Each row is one of 9 point defects in crystals that contain tellurium. The columns give the distance to the site's neighbours and change in volume per atom. These were calculated in MACE with MACE-MPA-0.

| crystal | crystal structure | defect | mean distance to neighbours (Å) | change in volume (%) |
|---|---|---|---|---|
| Sb4Te5Se | Cm | 25% Si | 2.9467 | -2.470 |
| CdTe | wurtzite | 25% Mn, +1.6% biaxial strain in the (0001) plane | 2.7939 | -1.419 |
| Zn3Be2Te3Se2 | R3m | Bi-doped, cell of 30 atoms | 2.6591 | 0.061 |
| ZnTe | P6_422 | Br-doped, cell of 24 atoms | 2.9202 | 0.618 |
| PbTe | rock salt | I-doped, cell of 32 atoms | 3.4233 | 1.388 |
| Mg3Te2S | P3m1 | Bi-doped, cell of 24 atoms | 2.7751 | 1.736 |
| Na4Ag4Te2SeS | I4mm | Zn-doped, cell of 24 atoms | 3.0706 | 2.627 |
| ZnBe3Te4 | R3m | Ag-doped, cell of 32 atoms | 2.7138 | 2.717 |
| K2MnTe2 | Ibam | Bi-doped, cell of 30 atoms | 3.0773 | 3.347 |

Knowing the distance to the site's neighbours does not help to predict the change in volume per atom in this set.